# Computed gap between filled and empty levels and maximum atomic spin moment for point defects in crystals that contain silicon

For 7 point defects in crystals that contain silicon, the table lists the gap between filled and empty levels and maximum atomic spin moment as computed with mBJ. I ran all calculations in VASP. The geometries come from an earlier relaxation with HSE06, not from the method used for the properties.

```
crystal,crystal structure,defect,gap between filled and empty levels (eV),max. spin moment of an atom (μB)
Si5SnN8,Pm,"N vacancy (site 4 of 8), cell of 27 atoms",0.91,0.223
SiN2,Pa-3,"Se-doped, cell of 24 atoms",1.08,0.352
SiO2,I-42d,25% Bi,1.92,0.378
MgSiN2,Pna2_1,"Ge-doped, cell of 32 atoms",1.40,0.387
Si3N4,P6_3/m,"Rh-doped, cell of 42 atoms",1.06,0.538
Si3Sn3N8,C2,"Sn vacancy (site 2 of 2), cell of 27 atoms",1.90,0.604
CdSiP2,I-42d,"Ti-doped, cell of 40 atoms",0.94,1.382
```

Sorting the crystals by maximum atomic spin moment reveals no clear pattern in the gap between filled and empty levels.